**Calculated density and mean nearest-neighbour distance for crystals of space group Cmmm**

The numbers in this table are calculated, not measured: density and mean nearest-neighbour distance for 14 crystals of space group Cmmm, from SevenNet-l3i5 runs in SevenNet 0.13.0. The mean atomic mass is not a calculated result. It follows directly from the formula.

```
crystal     density (g/cm³)  mean nearest-neighbour distance (Å)  mean atomic mass (u)
Ti4CN3                5.222                               2.1338                 30.69
Al3InN4               5.400                               2.0829                 31.47
LiNb2O5               4.454                               2.0885                 34.09
VRuO4                 5.584                               1.9509                 36.00
Nb2O5                 4.367                               1.9608                 37.97
Zr2VWO8               6.064                               2.0264                 45.44
MoSnO4                6.255                               2.0410                 46.44
ZrTi2C                5.195                               2.1469                 49.74
Ba3Ti2SnO9            6.255                               2.1782                 51.36
Ba3EuSi8              4.447                               2.7155                 65.72
RbBaFe4As4            6.102                               2.5509                 74.59
Pb2OF2                8.436                               2.5020                 93.68
Hf4CN                12.842                               2.2534                123.33
NbW3                 16.064                               2.7662                161.11
```

Of all crystals in the table, NbW3 has the largest mean nearest-neighbour distance (2.7662 Å) and VRuO4 the smallest mean nearest-neighbour distance (1.9509 Å). Roughly speaking, mean nearest-neighbour distance follows mean atomic mass: a higher mean atomic mass mostly goes with a larger mean nearest-neighbour distance. Not every pair follows it. For Nb2O5 the mean atomic mass is 37.97 u and for Ti4CN3 it is 30.69 u, but the mean nearest-neighbour distance of Nb2O5 (1.9608 Å) is smaller than that of Ti4CN3 (2.1338 Å).